# A table of lattice parameter a and band gap for crystals of space group C222

To get a feel for how such data can be read, we start from a table of 10 crystals of space group C222. Their lattice parameter a and band gap were calculated with r2SCAN+rVV10 in the unnamed code.

| crystal | a (Å) | band gap (eV) |
|---|---|---|
| Sr2TiTaNi2As4 | 5.5826 | 0.0 |
| AuPdSn8 | 6.4615 | 0.0 |
| Mg2CdHg2Te5 | 6.5110 | 1.0 |
| ZrTi3O8 | 5.4104 | 2.6 |
| Ge2SnO6 | 5.4637 | 3.3 |
| Si2SnO6 | 5.1839 | 4.0 |
| Ge2CO6 | 5.0012 | 4.3 |
| TiGe2O6 | 5.3827 | 4.8 |
| Si2GeO6 | 5.1104 | 5.4 |
| ZrSi2O6 | 5.1556 | 5.5 |

The band gap and the lattice parameter a generally move in opposite directions here: where the band gap is larger, the lattice parameter a is usually smaller. The comparison of ZrSi2O6 with Ge2CO6 goes against the trend. Although ZrSi2O6 has the larger band gap of the two, 5.5 eV rather than 4.3 eV, its lattice parameter a is larger: 5.1556 Å against 5.0012 Å. If we separate the crystals that contain oxygen from the others, we find a mean band gap of 4.3 eV for these 7 and 0.3 eV for the remaining ones.